Table of formation energy, density and volume per atom for crystals of three elements

The table gives calculated values for 12 crystals of three elements. It shows the formation energy, density and volume per atom. We used LDA in VASP 6.6.1 for all of them.

```json
[
  {"crystal": "ZnSiAs2", "structure": "I-42d", "formation energy (eV/atom)": -0.17, "density (g/cm³)": 4.832, "volume per atom (Å³)": 20.90},
  {"crystal": "ZrSO", "structure": "P2_13", "formation energy (eV/atom)": -2.84, "density (g/cm³)": 5.146, "volume per atom (Å³)": 14.98},
  {"crystal": "Ge2Bi2Te5", "structure": "Cm", "formation energy (eV/atom)": -0.09, "density (g/cm³)": 7.215, "volume per atom (Å³)": 30.72},
  {"crystal": "Fe2SiO4", "structure": "I-42m", "formation energy (eV/atom)": -1.82, "density (g/cm³)": 4.295, "volume per atom (Å³)": 11.26},
  {"crystal": "HfWO4", "structure": "P2_1/c", "formation energy (eV/atom)": -2.96, "density (g/cm³)": 10.194, "volume per atom (Å³)": 11.57},
  {"crystal": "NaCdP", "structure": "P6_3mc", "formation energy (eV/atom)": -0.25, "density (g/cm³)": 3.849, "volume per atom (Å³)": 23.93},
  {"crystal": "Sc3In2N5", "structure": "I4/mmm", "formation energy (eV/atom)": -1.35, "density (g/cm³)": 6.277, "volume per atom (Å³)": 11.50},
  {"crystal": "NiRuSi2", "structure": "Pmn2_1", "formation energy (eV/atom)": -0.64, "density (g/cm³)": 7.188, "volume per atom (Å³)": 12.47},
  {"crystal": "SrLa3Si8", "structure": "C222", "formation energy (eV/atom)": -0.65, "density (g/cm³)": 4.835, "volume per atom (Å³)": 20.86},
  {"crystal": "GeSnSe4", "structure": "P2_1/c", "formation energy (eV/atom)": -0.15, "density (g/cm³)": 5.637, "volume per atom (Å³)": 24.90},
  {"crystal": "TaNb2P3", "structure": "Immm", "formation energy (eV/atom)": -0.64, "density (g/cm³)": 8.133, "volume per atom (Å³)": 15.64},
  {"crystal": "TiIrO3", "structure": "R3c", "formation energy (eV/atom)": -2.02, "density (g/cm³)": 9.300, "volume per atom (Å³)": 10.29}
]
```

Ge2Bi2Te5 has the largest volume per atom in the table, at 30.72 Å³. TiIrO3 has the smallest volume per atom, at 10.29 Å³. In most cases, a higher formation energy goes with a larger volume per atom. There may be exceptions. The trend does not hold for Sc3In2N5 and ZrSO. Sc3In2N5 has a formation energy of -1.35 eV/atom and ZrSO one of -2.84 eV/atom. Still, the volume per atom of Sc3In2N5 is smaller: 11.50 Å³ against 14.98 Å³. A similar formation energy does not mean a similar volume per atom. NiRuSi2 and SrLa3Si8 have -0.64 eV/atom and -0.65 eV/atom for formation energy. For volume per atom they have 12.47 Å³ and 20.86 Å³.

With LDA, volumes usually come out slightly too small. As a result, densities are slightly too high.